# Formation energy and band gap for crystals that contain nitrogen

For 8 crystals that contain nitrogen, the formation energy and band gap below were calculated with TM using VASP.

```
crystal  structure  formation energy (eV/atom)  band gap (eV)
Ta2VN3         R32                     −1.2530            0.0
TaV2N3         R32                     −1.2629            0.0
TaMoN2       P-6m2                     −0.7830            0.0
Y3ZnN        Pm-3m                     −0.8471            0.0
YN       rock salt                     −1.8433            0.2
ScIn2N3       Immm                     −0.5770            0.9
InSiCN        P3m1                     −0.1205            1.6
ScAl5N6       P3m1                     −1.4217            2.9
```

Of the crystals, 3 contain tantalum. Their mean band gap is 0.0 eV, against 1.1 eV for the rest. The band gap and the formation energy show no clear relation in this table.